## Density, minimum direct gap and mean nearest-neighbour distance of crystals of space group I4/mmm

Below are the density, minimum direct gap and mean nearest-neighbour distance of 8 crystals of space group I4/mmm. None of these numbers are measured. They come from PBE calculations done in GPAW 26.7.0. The mean atomic mass is listed for reference. It is fixed by the formula rather than computed.

```
crystal   density (g/cm³)  mean atomic mass (u)  minimum direct gap (eV)  mean nearest-neighbour distance (Å)
Pb3Te2S              7.72                   151                      0.3                               3.0871
Ta2O5                5.44                    63                      1.7                               1.9227
Y2AlN3               5.20                    41                      0.7                               2.1312
RbAgO                4.52                    70                      1.5                               2.3416
BaS2                 3.59                    67                      1.7                               2.5078
Na3BrCl2             2.48                    37                      4.6                               2.8350
K2MgCl4              2.06                    35                      5.0                               2.6799
K2NaCl3              1.96                    35                      4.9                               2.9681
```

Looking at the density, the range runs from 1.96 g/cm³ for K2NaCl3 up to 7.72 g/cm³ for Pb3Te2S. Crystals with a larger minimum direct gap tend to have a lower density, though this is a tendency rather than a strict rule. Ta2O5 and RbAgO are a case where the trend breaks. Although Ta2O5 has the larger minimum direct gap, at 1.7 eV versus 1.5 eV, its density is higher, at 5.44 g/cm³ versus 4.52 g/cm³.